## Point defects in crystals that contain oxygen: change in volume per atom, maximum gap near the Fermi level and distance to the site's neighbours

Each row gives one of 9 point defects in crystals that contain oxygen. The columns hold the change in volume per atom, maximum gap near the Fermi level and distance to the site's neighbours, as calculated with PBEsol in the unnamed code.

```
crystal    crystal structure                      defect  change in volume (%)  max. gap near the Fermi level (eV)  mean distance to neighbours (Å)
BeO                 P4_2/mnm   P-doped, cell of 32 atoms                  6.58                                 3.5                            2.004
BaTiO3                   R3m                    7.14% Si                  0.35                                 2.3                            1.980
SnO2                  rutile                    3.12% Se                  3.03                                 0.4                            2.454
ScZn3AlO6                R3m  In-doped, cell of 44 atoms                  1.84                                 1.6                            2.100
Ta2O5                   Pmmn                      10% Si                  9.82                                 0.2                            2.629
CdSnO3                  Pnma  Bi-doped, cell of 40 atoms                  2.01                                 0.9                            2.184
In2O3                   R-3c  As-doped, cell of 30 atoms                 −0.14                                 0.4                            2.163
NbSbO4                Pna2_1                    12.5% Sn                  0.02                                 1.4                            2.187
ScZnInO4                 R3m  Al-doped, cell of 28 atoms                 −2.92                                 1.9                            2.018
```

Of all entries, P-doped BeO shows the largest maximum gap near the Fermi level (3.5 eV). The smallest maximum gap near the Fermi level belongs to Ta2O5 with 10% Si (0.2 eV). A larger distance to the site's neighbours usually goes with a smaller maximum gap near the Fermi level here. This is a tendency, not a strict rule. Compare NbSbO4 with 12.5% Sn with As-doped In2O3. The distance to the site's neighbours of NbSbO4 with 12.5% Sn is larger, at 2.187 Å versus 2.163 Å. Its maximum gap near the Fermi level, at 1.4 eV versus 0.4 eV, is larger all the same. P-doped BeO and Al-doped ScZnInO4 match closely in distance to the site's neighbours (2.004 Å, 2.018 Å). Their maximum gap near the Fermi level values of 3.5 eV and 1.9 eV do not.